This table collects formation energy, minimum optical phonon frequency, density and lattice parameter a for 6 crystals of space group R-3m, all obtained from PBEsol calculations in the unnamed code.

| crystal | formation energy (eV/atom) | min. optical phonon at Γ (cm⁻¹) | density (g/cm³) | a (Å) |
|---|---|---|---|---|
| Hf2Ti2C3N | -1.173 | 112.74 | 9.6 | 3.1417 |
| ThBi | -0.295 | 50.23 | 12.2 | 3.6266 |
| ZnBe6Ni | -0.088 | 115.54 | 4.2 | 3.6658 |
| AmRbO2F2 | -2.768 | 85.78 | 6.5 | 4.2304 |
| KLuTe2 | -1.315 | 87.08 | 5.9 | 4.3490 |
| KDyTe2 | -1.358 | 88.84 | 5.5 | 4.4176 |

As a rule, the density is lower for the crystals whose minimum optical phonon frequency is higher. Hf2Ti2C3N departs from the tendency relative to KLuTe2: a higher minimum optical phonon frequency (112.74 cm⁻¹ against 87.08 cm⁻¹) with a higher density (9.6 g/cm³ against 5.9 g/cm³). The extremes of minimum optical phonon frequency are 115.54 cm⁻¹ for ZnBe6Ni and 50.23 cm⁻¹ for ThBi.